Calculated density, Young's modulus, volume per atom and Debye temperature of crystals of space group Pm

We compute the density, Young's modulus, volume per atom and Debye temperature of 9 crystals of space group Pm with MACE-MPA-0+D3(BJ), using MACE 0.3.16, and collect the results in the table below.

| crystal | density (g/cm³) | Young's modulus (GPa) | volume per atom (Å³) | elastic Debye temperature (K) |
|---|---|---|---|---|
| In3SbAs2 | 5.567 | 47.5 | 30.6 | 190 |
| Zr3Si3N8 | 4.120 | 55.4 | 13.5 | 308 |
| Ga3SbAs2 | 5.394 | 76.2 | 24.7 | 267 |
| Al3SbAs2 | 3.989 | 80.7 | 24.5 | 317 |
| Hf3Si3N8 | 6.603 | 92.8 | 13.1 | 320 |
| Mg2Zn5CdO8 | 5.085 | 99.5 | 12.6 | 386 |
| SiGe2Sn3N8 | 5.352 | 115.7 | 14.2 | 389 |
| ZnGa6SiN8 | 5.796 | 249.9 | 11.2 | 614 |
| HfSiGeSnO8 | 6.913 | 291.0 | 10.5 | 615 |

The table spans Debye temperature values between 190 K, for In3SbAs2, and 615 K, for HfSiGeSnO8. A higher Young's modulus mostly goes with a higher Debye temperature in this set. The trend does not hold for Ga3SbAs2 and Zr3Si3N8. Although the Young's modulus of Ga3SbAs2 is higher (76.2 GPa against 55.4 GPa), its Debye temperature is lower (267 K against 308 K). The Debye temperature drops steadily through Al3SbAs2 317 K, Ga3SbAs2 267 K, In3SbAs2 190 K, where a single element descends its group.